Calculations with PBE+D3(BJ) in VASP provide the maximum gap near the Fermi level, change in volume per atom and distance to the site's neighbours of 12 point defects in crystals that contain sulfur, which are set out in the table below.

| crystal | crystal structure | defect | max. gap near the Fermi level (eV) | change in volume (%) | mean distance to neighbours (Å) |
|---|---|---|---|---|---|
| WMo2Se3S3 | Cm | 11.1% P | 0.61 | -1.1 | 2.432 |
| Mo4Se5S3 | Pm | 20% As | 0.24 | -1.8 | 2.545 |
| W4SeS7 | Cm | 7.14% P | 0.57 | -0.8 | 2.421 |
| ZrHfSe2S2 | P3m1 | Cl-doped, +1% biaxial strain in the (0001) plane, cell of 24 atoms | 0.36 | 0.4 | 2.675 |
| SbSBr | Pnma | Se-doped, cell of 24 atoms | 1.56 | 1.1 | 2.727 |
| MoS2 | P6_3/mmc | Cl-doped, cell of 24 atoms | 0.51 | 0.1 | 2.507 |
| Sb2S3 | Pnma | Bi-doped, cell of 40 atoms | 1.17 | 0.3 | 2.701 |
| BiSCl | Pnma | Mg-doped, cell of 24 atoms | 1.60 | -1.5 | 2.585 |
| HfS2 | CdI2 type | 12.5% Cl | 1.00 | -0.3 | 2.638 |
| Mo4TeS7 | Pm | 12.5% Re | 0.48 | -1.0 | 2.497 |
| SnS2 | P6_3mc | 6.25% As | 0.39 | 0.5 | 2.738 |
| Hf3Se2S4 | Cm | Bi-doped, cell of 27 atoms | 0.36 | 1.5 | 3.030 |

The largest maximum gap near the Fermi level in the table is found for Mg-doped BiSCl, namely 1.60 eV, and the smallest for Mo4Se5S3 with 20% As, namely 0.24 eV. For the crystals considered here, knowing the change in volume per atom says little about the maximum gap near the Fermi level, as no consistent relation between them can be seen. For the 5 crystals that contain selenium, the maximum gap near the Fermi level averages 0.43 eV, whereas for the remaining crystals it averages 0.96 eV.